# Calculated density, lattice parameter a and effective electron mass for a set of crystals with the half-Heusler structure that contain bismuth

The density, lattice parameter a and effective electron mass of 7 crystals with the half-Heusler structure that contain bismuth were determined by r2SCAN calculations in VASP and are presented below.

| crystal | density (g/cm³) | a (Å) | electron mass (mₑ) |
|---|---|---|---|
| TiCoBi | 9.8 | 5.9887 | 1.95 |
| VFeBi | 10.2 | 5.8940 | 0.63 |
| HfCoBi | 12.8 | 6.1438 | 1.38 |
| ZrCoBi | 10.1 | 6.1852 | 1.55 |
| TaRuBi | 13.2 | 6.2722 | 0.20 |
| NbRuBi | 10.8 | 6.2768 | 0.32 |
| NbFeBi | 10.7 | 6.0463 | 0.36 |

The effective electron mass ranges from 0.20 mₑ for TaRuBi to 1.95 mₑ for TiCoBi. The data indicate an inverse tendency: where the density is higher, the effective electron mass is mostly smaller. One departure from the trend concerns HfCoBi and NbFeBi: the density of HfCoBi is higher (12.8 g/cm³ versus 10.7 g/cm³), yet its effective electron mass (1.38 mₑ) is larger than that of NbFeBi (0.36 mₑ). The mean effective electron mass is 1.63 mₑ for the 3 crystals that contain cobalt and 0.38 mₑ for all others. Descending one group of the periodic table, as in TiCoBi 1.95 mₑ, ZrCoBi 1.55 mₑ, HfCoBi 1.38 mₑ, the effective electron mass falls monotonically. Although VFeBi and ZrCoBi have nearly the same density (10.2 g/cm³ and 10.1 g/cm³), their effective electron mass differs clearly, at 0.63 mₑ and 1.55 mₑ.